# Volume per atom and density of crystals of space group P6/mmm that contain selenium

We calculated the volume per atom and density of 12 crystals of space group P6/mmm that contain selenium with PBE. The runs were done in VASP. The table shows the results. Mean atomic mass is fixed by the formula. It is not an output of the calculations.

\begin{tabular}{lrrr}
\hline
crystal & mean atomic mass (u) & volume per atom (Å³) & density (g/cm³) \\
\hline
Sc5SbSe2 & 63.1 & 40.43 & 2.59 \\
BeSe2 & 55.7 & 19.00 & 4.86 \\
BeSe5 & 67.3 & 33.14 & 3.37 \\
HfTeSe5 & 100.1 & 22.99 & 7.23 \\
Be2CdSe3 & 61.2 & 20.18 & 5.04 \\
GaAsSe2 & 75.6 & 21.84 & 5.75 \\
Ca2PbSe3 & 87.4 & 30.73 & 4.72 \\
ZnCd2Se2S & 80.0 & 35.74 & 3.72 \\
NbPdSe4 & 85.9 & 19.03 & 7.49 \\
OsSe4 & 101.2 & 22.49 & 7.47 \\
PdSn2Se5 & 92.3 & 47.03 & 3.26 \\
ZnBe2Te2Se & 69.6 & 23.51 & 4.92 \\
\hline
\end{tabular}

The volume per atom is largest for PdSn2Se5 (47.03 Å³) and smallest for BeSe2 (19.00 Å³). The volume per atom and the density tend to move in opposite directions. A larger volume per atom mostly goes with a lower density. HfTeSe5 is an exception. Its volume per atom is larger than that of BeSe2 (22.99 Å³ against 19.00 Å³). But its density is higher: 7.23 g/cm³ against 4.86 g/cm³. HfTeSe5 is denser than BeSe2 because its atoms are heavier on average. The mean atomic masses are 100.1 u and 55.7 u. This outweighs the larger volume per atom of HfTeSe5.